**Distance to the site's neighbours and change in volume per atom of point defects in crystals that contain silicon**

The table lists distance to the site's neighbours and change in volume per atom for 12 point defects in crystals that contain silicon. We compute every value with LDA, running SIESTA.

```
crystal    crystal structure                     defect  mean distance to neighbours (Å)  change in volume (%)
YNi2Si2               I4/mmm                     25% Cu                            2.316                  1.14
Si4Sn                   C2/m                     25% Bi                            2.683                  0.66
NiSi                   P2_13                   6.25% Al                            2.501                  2.49
CaSi2                   R-3m                     25% Al                            2.350                  5.33
Si2SnC3                 P3m1  B-doped, cell of 24 atoms                            2.062                  0.93
Si3Ge5                  P3m1                   8.33% Sb                            2.627                  2.40
ZnSiN2                   R3m                    14.3% B                            1.441                 −3.19
Si5Ge4Sn3               P3m1                   16.7% Ga                            2.482                 −1.97
SiC                   P6_3mc                   6.25% Ni                            1.929                  0.25
Si                   diamond                    6.25% P                            2.353                 −1.37
Si4Ge7Sn                P3m1                      25% P                            2.485                 −0.18
Mg2Si           antifluorite  N-doped, cell of 24 atoms                            2.672                 −2.94
```

The distance to the site's neighbours runs from 1.441 Å for ZnSiN2 with 14.3% B up to 2.683 Å for Si4Sn with 25% Bi. In this table, distance to the site's neighbours and change in volume per atom don't track each other in any clear way. With 2.350 Å for CaSi2 with 25% Al and 2.353 Å for Si with 6.25% P, the distance to the site's neighbours barely differs, yet we get 5.33 % and −1.37 % for the change in volume per atom.